We calculated the mean nearest-neighbour distance and density of 10 crystals of space group Pmma with PBEsol, using Quantum ESPRESSO 7.5. The results are collected in the table.

```
crystal    mean nearest-neighbour distance (Å)  density (g/cm³)
TaNbB2O8                                1.5647            6.631
InAu3O2                                 2.0885           11.003
BaSrPb2O6                               2.2495            8.012
InAu3S2                                 2.3898            8.045
FeNi2Au                                 2.4440           12.347
TiNbCo4                                 2.4535            8.695
AgHgTeI                                 2.7437            6.893
AuHgTeI                                 2.7747            8.385
NbHg                                    2.8805           13.224
RbAuTe                                  2.9586            6.417
```

Of the crystals in the table, NbHg had the highest density (13.224 g/cm³) and RbAuTe the lowest density (6.417 g/cm³). We found no clear connection between the mean nearest-neighbour distance and the density of these crystals. Although their mean nearest-neighbour distances were close, 2.4440 Å for FeNi2Au and 2.4535 Å for TiNbCo4, the density differed clearly: 12.347 g/cm³ against 8.695 g/cm³.